### Computed values for crystals that contain lead: band gaps

For 12 crystals that contain lead, the band gaps were calculated with PBE+D3(BJ), using the unnamed plane-wave code, and are collected in the table below. The mean atomic mass in the table is fixed by the formula of each crystal, so no calculation is needed for it.

```
crystal	band gap (eV)	mean atomic mass (u)
PbF2 (fluorite)	4.4	81.73
Cs2Mo2PbO8 (R-3m)	3.5	60.99
PbI2 (R-3m)	2.2	153.67
PbI2 (P3m1)	2.2	153.67
PbO (Pbcm)	2.0	111.60
PbS (P4/nmm)	0.9	119.63
PbO2 (CdI2 type)	0.3	79.73
PbS (C2/m)	0.3	119.63
PbO2 (rutile)	0.1	79.73
PbO2 (R-3m)	0.0	79.73
PbS (R-3m)	0.0	119.63
PbTe (CsCl type)	0.0	167.40
```

The band gap does not rise or fall with the mean atomic mass in any consistent manner here. With PBE+D3(BJ), calculated band gaps tend to come out smaller than measured values.